# Computed values for crystals that contain hafnium: minimum optical phonon frequency and shear modulus

The table below gives the minimum optical phonon frequency and shear modulus of 10 crystals that contain hafnium, calculated with PBE+D3(BJ) in VASP 6.6.1.

\begin{tabular}{lrrr}
\hline
crystal & structure & min. optical phonon at Γ (cm⁻¹) & shear modulus (GPa) \\
\hline
HfCl4 & P2/c & 39 & 6.51 \\
HfTaSe3S & P3m1 & 27 & 30.39 \\
ZrHfI4Cl4 & P2 & 25 & 5.72 \\
ZrHfSeS3 & Pm & 65 & 27.37 \\
Hf3Se5S & P3m1 & 20 & 27.32 \\
HfTaSe4 & P-6m2 & 27 & 32.14 \\
Hf2PS2Cl & Pm & 62 & 24.41 \\
HfSe2 & CdI2 type & 96 & 27.19 \\
Hf2SeS3 & P3m1 & 24 & 28.16 \\
ZrHfP2Cl2 & Pm & 91 & 21.62 \\
\hline
\end{tabular}

No clear pattern links the shear modulus to the minimum optical phonon frequency in these data. The highest minimum optical phonon frequency in the table belongs to HfSe2, at 96 cm⁻¹, and the lowest to Hf3Se5S, at 20 cm⁻¹. A nearly identical shear modulus need not mean a similar minimum optical phonon frequency, as ZrHfSeS3 (27.37 GPa, 65 cm⁻¹) and Hf3Se5S (27.32 GPa, 20 cm⁻¹) show.